The table lists the distance to the site's neighbours, change in volume per atom, gap between filled and empty levels and maximum atomic spin moment of 8 point defects in crystals that contain lanthanum, calculated with r2SCAN in VASP.

| crystal | crystal structure | defect | mean distance to neighbours (Å) | change in volume (%) | gap between filled and empty levels (eV) | max. spin moment of an atom (μB) |
|---|---|---|---|---|---|---|
| La2O3 | P-3m1 | Sr-doped, cell of 30 atoms | 2.63 | 0.39 | 0.000 | 0.087 |
| LaYP2O8 | I-4m2 | 16.7% Ge | 1.74 | 2.02 | 0.000 | 0.123 |
| LaAlO3 | Cmcm | Mg-doped, cell of 30 atoms | 1.93 | 0.48 | 0.000 | 0.187 |
| KLaSiS4 | P2_1/m | 12.5% Cl | 2.90 | 0.81 | 0.815 | 0.198 |
| LaScAl2O6 | Imm2 | Ge-doped, cell of 40 atoms | 1.90 | 0.64 | 0.000 | 0.215 |
| LaBr2Cl | Pm | 25% Ca | 3.08 | 0.52 | 0.095 | 0.262 |
| LaVO4 | I4_1/amd | 4.17% N | 1.78 | 0.58 | 1.094 | 0.564 |
| LaTaO4 | P2_1/c | Mo-doped, cell of 24 atoms | 1.98 | -0.38 | 0.560 | 0.792 |

The table shows a tendency for the gap between filled and empty levels to increase along with the maximum atomic spin moment. Counter to this tendency, the gap between filled and empty levels of LaBr2Cl with 25% Ca (0.095 eV) is smaller than that of KLaSiS4 with 12.5% Cl (0.815 eV), even though the maximum atomic spin moment of LaBr2Cl with 25% Ca is larger (0.262 μB vs 0.198 μB).